Formation energy, band gap, effective hole mass and effective electron mass for a set of crystals that contain mercury

For 8 crystals that contain mercury, we calculated formation energy, band gap, effective hole mass and effective electron mass with PBEsol, using Quantum ESPRESSO. The results are given in the following table.

```
crystal	formation energy (eV/atom)	band gap (eV)	hole mass (mₑ)	electron mass (mₑ)
MgHgW2O8 (P2)	-2.01	2.34	1.98	1.66
Mg2ZnHgTe3S (Pmm2)	-0.60	0.53	0.51	0.11
Zn3Hg2SeS4 (Imm2)	-0.53	0.43	0.16	0.07
MgHgO2 (R-3m)	-1.60	1.90	1.30	0.41
MgCd2HgS4 (I-42m)	-0.71	1.09	0.39	0.14
LiHgPO4 (Pnma)	-1.81	1.52	1.70	0.42
Zn2HgS3 (P3m1)	-0.58	0.62	0.27	0.10
Zn2HgSe2S (Imm2)	-0.51	0.35	0.12	0.05
```

- There is a general tendency for the band gap to be smaller in crystals whose formation energy is higher.
- An exception is found in MgHgO2 and LiHgPO4. The formation energy is -1.60 eV/atom for MgHgO2 and -1.81 eV/atom for LiHgPO4, so MgHgO2 has the higher formation energy, while its band gap, 1.90 eV, is larger than that of LiHgPO4, 1.52 eV.
- Averaged over the 5 crystals that contain sulfur, the band gap is 0.60 eV. For the remaining crystals the average is 1.92 eV.
- The largest band gap in the table belongs to MgHgW2O8, at 2.34 eV, and the smallest to Zn2HgSe2S, at 0.35 eV.